For 6 crystals of space group Immm, I ran PBEsol+U calculations in VASP and collected the mean nearest-neighbour distance, lattice parameter b and lattice parameter c in the table below. The calculations do not produce the mean atomic mass. It is taken from the formula.

| crystal | mean atomic mass (u) | mean nearest-neighbour distance (Å) | b (Å) | c (Å) |
|---|---|---|---|---|
| Mg2NiO3 | 26 | 2.0768 | 4.1704 | 8.8273 |
| HfVSn2O8 | 50 | 1.9969 | 6.6696 | 6.6912 |
| ZrHfSi2O8 | 38 | 1.8502 | 6.3493 | 6.5259 |
| HfSi2SnO8 | 40 | 1.8427 | 6.3323 | 6.4679 |
| HfTiSi2O8 | 34 | 1.8381 | 6.2839 | 6.4262 |
| HfSi2GeO8 | 36 | 1.8294 | 6.1841 | 6.3551 |

Of all entries, Mg2NiO3 has the largest lattice parameter c (8.8273 Å), while the lattice parameter c of HfSi2GeO8 is smallest (6.3551 Å). If you rank the rows by lattice parameter c, the mean nearest-neighbour distance comes out in the same order with no exceptions.